The following table lists 12 lanthanum-doped crystals together with their substitution energy, change in volume per atom and distance to the site's neighbours, values that were obtained from PET-OMat-S calculations carried out in UPET 0.3.1.

| crystal | crystal structure | defect | substitution energy (eV) | change in volume (%) | mean distance to neighbours (Å) |
|---|---|---|---|---|---|
| Ti3AlC | Pm-3m | La-doped, cell of 40 atoms | 3.2 | 3.3 | 2.3476 |
| SrSi2 | P4_132 | La-doped, cell of 48 atoms | −0.3 | −0.4 | 3.2634 |
| Mg2ZrO4 | Imma | La-doped, cell of 28 atoms | 3.7 | 4.0 | 2.3436 |
| MoN | P6_3mc | La-doped, cell of 32 atoms | 1.8 | 4.3 | 2.3918 |
| Sr2ZrHfO6 | I4/m | La-doped, cell of 40 atoms | −0.6 | −0.1 | 2.6465 |
| MgHfTiO5 | C2/m | La-doped, cell of 48 atoms | 3.1 | 2.4 | 2.3737 |
| CaClF | P6_3/mmc | La-doped, cell of 24 atoms | 0.9 | 1.4 | 2.3785 |
| Ba3Al3Ga2 | P6_3/mmc | La-doped, cell of 32 atoms | −0.5 | −2.0 | 3.5428 |
| Ba5Al5Pb | P-6m2 | La-doped, cell of 33 atoms | −0.1 | −1.8 | 3.4004 |
| CeMo2Si2C | Cmmm | La-doped, +1% biaxial strain in the (110) plane, cell of 24 atoms | 0.2 | 0.3 | 2.7296 |
| CaH2 | Pnma | La-doped, cell of 24 atoms | 0.4 | 3.7 | 2.4271 |
| ThB6 | Pm-3m | La-doped, cell of 28 atoms | −0.5 | 0.7 | 3.0284 |

- Within this set, La-doped Mg2ZrO4 has the highest substitution energy, at 3.7 eV, whereas La-doped Sr2ZrHfO6 has the lowest substitution energy, at −0.6 eV.
- In most cases, a crystal whose substitution energy is higher than that of another has the smaller distance to the site's neighbours of the two, though some pairs depart from this pattern.
- An exception can be seen in La-doped Ba5Al5Pb compared with La-doped Sr2ZrHfO6, since La-doped Ba5Al5Pb has a higher substitution energy (−0.1 eV as opposed to −0.6 eV) but a larger distance to the site's neighbours (3.4004 Å as opposed to 2.6465 Å).
- Taken as a group, the 3 crystals that contain oxygen show a mean substitution energy of 2.1 eV, compared with 0.6 eV for the others.